### Energy above the bulk and mean nearest-neighbour distance for a set of single layers

Listed below are 9 single layers, each with its energy above the bulk and mean nearest-neighbour distance, all calculated with PET-MAD-S 1.6+D3(BJ) as implemented in UPET.

```
crystal	energy above the bulk (J/m²)	mean nearest-neighbour distance (Å)
Nb2Sn3S10	0.346	2.4767
TiCdCl6	0.198	2.3851
TiSn4S10	0.321	2.5257
ScSbTe2Se	0.434	2.8864
Hf2Se3S	0.340	2.6023
In2Sb2Te3Se3	0.371	2.8038
ZrNCl	0.262	2.3388
WTeSe	0.426	2.6108
BiSb3Te4Se2	0.347	2.9560
```

Crystals with a higher energy above the bulk tend, on the whole, to have a larger mean nearest-neighbour distance as well. One departure concerns WTeSe and BiSb3Te4Se2. With an energy above the bulk of 0.426 J/m², WTeSe exceeds BiSb3Te4Se2 (0.347 J/m²), while its mean nearest-neighbour distance, at 2.6108 Å, is smaller than that of BiSb3Te4Se2, at 2.9560 Å.